Maximum shift of a host atom and maximum gap near the Fermi level of point defects in crystals that contain oxygen

The table lists maximum shift of a host atom and maximum gap near the Fermi level for 7 point defects in crystals that contain oxygen, calculated with PBEsol in GPAW 26.7.0.

| crystal | crystal structure | defect | max. shift of a host atom (Å) | max. gap near the Fermi level (eV) |
|---|---|---|---|---|
| SiGeO4 | P2_1/c | Si-on-Ge antisite, cell of 36 atoms | 0.08 | 2.91 |
| SiGe3N4O2 | P1 | Si-on-Ge antisite (site 1 of 3), cell of 30 atoms | 0.19 | 3.18 |
| Zr3SiO8 | Cmmm | Zr vacancy (site 1 of 2), cell of 23 atoms | 0.24 | 2.29 |
| ScInSi2O7 | C2 | O interstitial, cell of 34 atoms | 0.41 | 3.31 |
| MgSiAs2O8 | Amm2 | H interstitial, cell of 25 atoms | 0.50 | 0.87 |
| FePO3 | R3m | Fe vacancy, cell of 39 atoms | 1.04 | 0.34 |
| ScNb2InO8 | P2 | F interstitial, cell of 25 atoms | 1.04 | 1.77 |

The largest maximum gap near the Fermi level belongs to the O interstitial in ScInSi2O7 (3.31 eV), the smallest to the Fe vacancy in FePO3 (0.34 eV). Where the maximum shift of a host atom is larger, the maximum gap near the Fermi level is usually smaller. An exception: the O interstitial in ScInSi2O7 has a larger maximum shift of a host atom than the Si-on-Ge antisite in SiGeO4 (0.41 Å against 0.08 Å), while its maximum gap near the Fermi level is larger (3.31 eV against 2.91 eV).